## Crystals that contain palladium: product of resistivity and mean free path and density

The table lists the product of resistivity and mean free path and density of 11 crystals that contain palladium. All values were calculated with PBEsol in VASP.

```
crystal	resistivity × mean free path (×10⁻¹⁶ Ω m²)	density (g/cm³)
Ti2Pd (P4/nmm)	9.499	7.1
ZrPdTe4 (C2/m)	19.539	7.4
SrPd2As2 (I4/mmm)	14.660	7.7
AgPdSnSb (P3m1)	11.684	8.8
CaPd5 (P6/mmm)	8.909	9.1
MgPd3 (Cu3Au type)	7.607	9.6
CuPd2 (I4/mmm)	7.379	11.3
Pd2Mo (Immm)	8.387	11.8
Pd2Pb3 (P-3m1)	11.948	12.0
AuPd3 (I4/mmm)	7.403	14.2
PdPt (R-3m)	4.214	17.0
```

The largest product of resistivity and mean free path here is 19.539 ×10⁻¹⁶ Ω m², for ZrPdTe4. The smallest is 4.214 ×10⁻¹⁶ Ω m², for PdPt. Crystals with a higher density mostly have a smaller product of resistivity and mean free path. The tendency has exceptions. Pd2Pb3 has a higher density than CaPd5, at 12.0 g/cm³ against 9.1 g/cm³. Yet its product of resistivity and mean free path is larger, at 11.948 ×10⁻¹⁶ Ω m² against 8.909 ×10⁻¹⁶ Ω m².